# Point defects in crystals that contain fluorine compared by gap between filled and empty levels and maximum atomic spin moment

For 6 point defects in crystals that contain fluorine, the table gives the gap between filled and empty levels and maximum atomic spin moment as calculated with PBEsol in GPAW 26.7.0. r2SCAN supplies the relaxed structures on which these calculations rest.

```
crystal,crystal structure,defect,gap between filled and empty levels (eV),max. spin moment of an atom (μB)
MnF2,P4_2/mnm,"Cr-doped, cell of 24 atoms",0.561,4.4
HfSF2,P4/mmm,"F vacancy, cell of 31 atoms",0.380,0.2
ZnF2,rutile,"Au-doped, cell of 24 atoms",0.353,0.6
NaZr2CoF11,C2/m,9.09% O,0.000,3.1
ZrZnF6,Fm-3m,16.7% O,0.000,0.5
GaF3,R-3c,"Hg-doped, cell of 32 atoms",0.000,0.3
```

We see no clear link between the maximum atomic spin moment and the gap between filled and empty levels here.